The table below gives the volume per atom and density of 14 crystals that contain iridium. All values come from revPBE calculations carried out in SIESTA.

```
crystal             volume per atom (Å³)  density (g/cm³)
PdIr3 (Cu3Au type)                  14.8             19.2
PdIr (P4/mmm)                       14.9             16.6
ZnIr2B2 (I4/mmm)                    11.5             13.6
CuAgIrRu (P3m1)                     14.8             13.0
Pt2Ir2Si3Ge (Pm)                    15.4             12.5
NiIrSi (P6_3/mmc)                   12.5             12.4
SrYIr4C4 (F222)                     14.7             11.2
Ir3WO8 (Cmmm)                       11.3             10.9
BaIr2P2 (I4/mmm)                    20.5              9.4
IrSe2 (rutile)                      22.0              8.8
Ni7IrSi4 (P-3m1)                    11.6              8.5
Al3Cu2Ir (Fmm2)                     14.3              7.8
Al2Ni2CuIr (P-4m2)                  15.6              7.6
Al8Cu6IrRu (Cmmm)                   13.7              6.8
```

In this table the density and the volume per atom show no clear relation. A simple relation connects density with composition and structure. The mean atomic mass in u, divided by the volume per atom in Å³, gives the density once the result is multiplied by 1.6605 to convert it to g/cm³. The volume per atom spans a range from 11.3 Å³ for Ir3WO8 to 22.0 Å³ for IrSe2.